All values in this table were calculated with HSE06@PBE, using GPAW. It covers the minimum direct gap and electron affinity of 12 films that contain aluminium. Structural relaxation had been done separately, with r2SCAN.

\begin{tabular}{lrrrr}
\hline
crystal & crystal structure & film & minimum direct gap (eV) & electron affinity (eV) \\
\hline
AlP(10-10) & wurtzite & 6.7 Å & 3.02 & 3.569 \\
TaAlO4(001) & P2/c & 4.9 Å & 4.59 & 3.381 \\
Al2AsP(11-20) & R3m & 5.9 Å & 1.05 & 4.812 \\
AlInAsP(100) & Pmn2\_1 & 10.2 Å & 1.74 & 3.996 \\
Al2B3As5(100) & C2 & 8.2 Å & 1.25 & 3.627 \\
Al2InAs3(11-20) & P3m1 & 6.2 Å & 1.25 & 4.550 \\
AlBPN(11-20) & P3m1 & 7.9 Å & 2.50 & 3.133 \\
GaAlN2(11-20) & P3m1 & 6.3 Å & 3.51 & 3.189 \\
AlN(110) & zinc blende & 4.6 Å & 3.46 & 3.196 \\
AlAs(001) & Pa-3 & 3.5 Å & 2.90 & 3.428 \\
InAlN2(010) & Cm & 5.0 Å & 1.83 & 4.156 \\
InAlSb2(11-20) & P3m1 & 6.7 Å & 1.52 & 4.203 \\
\hline
\end{tabular}

In most cases, the crystals with the larger electron affinity showed the smaller minimum direct gap. Against the tendency, TaAlO4(001) shows a larger electron affinity than AlBPN(11-20) (3.381 eV vs. 3.133 eV), while its minimum direct gap is larger (4.59 eV vs. 2.50 eV). AlP(10-10) and Al2B3As5(100) had nearly the same electron affinity (3.569 eV and 3.627 eV) but clearly different minimum direct gap: 3.02 eV against 1.25 eV. The upper end of the minimum direct gap range was 4.59 eV, for TaAlO4(001). The lower end was 1.05 eV, for Al2AsP(11-20).